**Net spin moment per atom and Fermi velocity across a set of crystals of three elements**

Here are 12 crystals of three elements with their net spin moment per atom and Fermi velocity. Every value comes from an r2SCAN calculation in VASP 6.6.1. The crystal structures were relaxed beforehand with PBE, a different method from the one used here.

```
crystal	structure	net moment per atom (μB)	mean Fermi velocity (×10⁵ m/s)
TiMoN2	P3m1	0.1	2.543
FeCoNi2	I-4m2	1.5	2.929
MnFe2Ni	P2/m	2.3	2.983
FeNiPt	P3m1	1.4	4.245
Co2NiIr	P3m1	1.3	3.300
CoCu2Pt	Cmmm	0.6	3.976
MnCdTe2	P4/mmm	1.2	5.281
NiCuIr	P3m1	0.3	3.888
Fe2CoNi	P4/mmm	2.1	3.102
CrCuSe2	R-3m	0.8	4.318
CoNiCu	Imm2	0.9	2.782
Mn2CoNi	P4/mmm	2.3	3.305
```

Plot net spin moment per atom against Fermi velocity for this set and you get a scatter without an obvious trend. Split the table: the 3 crystals that contain manganese average 1.9 μB in net spin moment per atom, the remaining ones 1.0 μB. Compare Co2NiIr and Mn2CoNi: the Fermi velocity is almost equal (3.300 ×10⁵ m/s against 3.305 ×10⁵ m/s), the net spin moment per atom is not (1.3 μB against 2.3 μB).